## Calculated values of Debye temperature, maximum zone-centre phonon frequency without LO shift and elastic constant C12 for crystals of two elements

The following table collects the calculated Debye temperature, maximum zone-centre phonon frequency without LO shift and elastic constant C12 of 14 crystals of two elements. The calculations were carried out in LAMMPS 22 Jul 2025 at the EAM level.

| crystal | structure | elastic Debye temperature (K) | max. phonon at Γ, no LO shift (cm⁻¹) | C12 (GPa) |
|---|---|---|---|---|
| AuPt7 | Fm-3m | 213.7 | 159.3 | 242 |
| CoW7 | Im-3m | 370.2 | 244.1 | 185 |
| PtMo3 | Pm-3n | 385.0 | 339.3 | 169 |
| Co3Pd2 | P-3m1 | 346.9 | 312.0 | 161 |
| FeCo3 | P-3m1 | 367.0 | 308.1 | 156 |
| AgMo7 | Im-3m | 430.8 | 276.4 | 142 |
| TiMo | CsCl type | 448.2 | 247.1 | 134 |
| Ag2Au7 | P-31m | 174.5 | 149.9 | 132 |
| CoAg | NiAs type | 312.0 | 236.5 | 129 |
| CoNi2 | CdI2 type | 443.8 | 277.7 | 127 |
| NiAg9 | P-6m2 | 232.3 | 214.8 | 95 |
| AgAu | P4/mmm | 198.6 | 156.8 | 95 |
| Al7Ag | Fm-3m | 352.4 | 300.4 | 74 |
| FeCu | P4/mmm | 297.3 | 266.8 | 45 |

A higher maximum zone-centre phonon frequency without LO shift goes, as a rule, with a higher Debye temperature. An exception is Co3Pd2 compared with TiMo. Although Co3Pd2 has the higher maximum zone-centre phonon frequency without LO shift, 312.0 cm⁻¹ against 247.1 cm⁻¹, its Debye temperature of 346.9 K is lower than the 448.2 K of TiMo. The Debye temperature ranges from 174.5 K for Ag2Au7 to 448.2 K for TiMo.